Density and band gap for crystals of three elements

Using revPBE as implemented in Quantum ESPRESSO 7.5, the density and band gap were calculated for 12 crystals of three elements. The results are shown below.

<table>
<tr><th>crystal</th><th>structure</th><th>density (g/cm³)</th><th>band gap (eV)</th></tr>
<tr><td>LuYO3</td><td>P3m1</td><td>7.74</td><td>4.363</td></tr>
<tr><td>CaHfO3</td><td>cubic perovskite</td><td>6.31</td><td>3.754</td></tr>
<tr><td>AlGaO3</td><td>R32</td><td>5.03</td><td>3.714</td></tr>
<tr><td>LaGaO3</td><td>R-3c</td><td>6.87</td><td>3.285</td></tr>
<tr><td>SrMgS2</td><td>R-3m</td><td>3.17</td><td>2.828</td></tr>
<tr><td>BaMgS2</td><td>R-3m</td><td>3.67</td><td>2.215</td></tr>
<tr><td>HfGeO4</td><td>Cmmm</td><td>7.60</td><td>1.552</td></tr>
<tr><td>NdRh3C</td><td>Pm-3m</td><td>10.10</td><td>0.000</td></tr>
<tr><td>Li2AlPd</td><td>F-43m</td><td>4.20</td><td>0.000</td></tr>
<tr><td>HfTaC2</td><td>P4/mmm</td><td>13.35</td><td>0.000</td></tr>
<tr><td>Hf3P2S3</td><td>P-62m</td><td>7.26</td><td>0.000</td></tr>
<tr><td>GeSn2C</td><td>P-4m2</td><td>5.82</td><td>0.000</td></tr>
</table>

A mean band gap of 3.334 eV is found for the 5 crystals that contain oxygen, and one of 0.720 eV for the rest. For this set, the band gap and the density appear to be unrelated.